The electron affinity and band gap of films that contain oxygen

We computed the electron affinity and band gap of 13 films that contain oxygen at the PBE level in VASP 6.6.1, and the table gathers the values. Before the calculations reported here, each structure was relaxed with PBEsol.

| crystal | crystal structure | film | electron affinity (eV) | band gap (eV) |
|---|---|---|---|---|
| TiSiO4(100) | Cmmm | 15.6 Å | 6.5 | 0.95 |
| ScTaO4(001) | C2/m | 6.5 Å | 2.7 | 3.93 |
| Al2O3(11-20) | R-3c | 4.8 Å | 3.7 | 2.99 |
| SnO2(0001) | P3_221 | 10.4 Å | 5.5 | 1.82 |
| BaSrHf2O6(100) | I-42m | 5.8 Å | 1.4 | 3.49 |
| Al3GaO6(11-20) | R-3 | 7.3 Å | 4.2 | 3.06 |
| BaBiBrO2(100) | I4mm | 4.1 Å | 2.7 | 2.77 |
| BeO(110) | P4_2/mnm | 8.2 Å | 1.7 | 5.35 |
| ZnO(10-10) | wurtzite | 5.6 Å | 4.5 | 1.31 |
| CdSnO3(001) | C2/m | 14.1 Å | 6.0 | 0.93 |
| SrCaO4(100) | I422 | 4.9 Å | 1.7 | 2.34 |
| Mg3Zn2O5(110) | I4/mmm | 6.4 Å | 2.7 | 2.17 |
| KSbO3(11-20) | R-3 | 10.8 Å | 4.0 | 2.40 |

Crystals with a larger band gap tend to have a smaller electron affinity, though not necessarily without exceptions. One departure concerns Al3GaO6(11-20) and SrCaO4(100). With 3.06 eV, Al3GaO6(11-20) has a larger band gap than SrCaO4(100) with 2.34 eV, but its electron affinity is larger: 4.2 eV compared with 1.7 eV. At the top end of the band gap values sits BeO(110) with 5.35 eV. At the bottom end is CdSnO3(001) with 0.93 eV.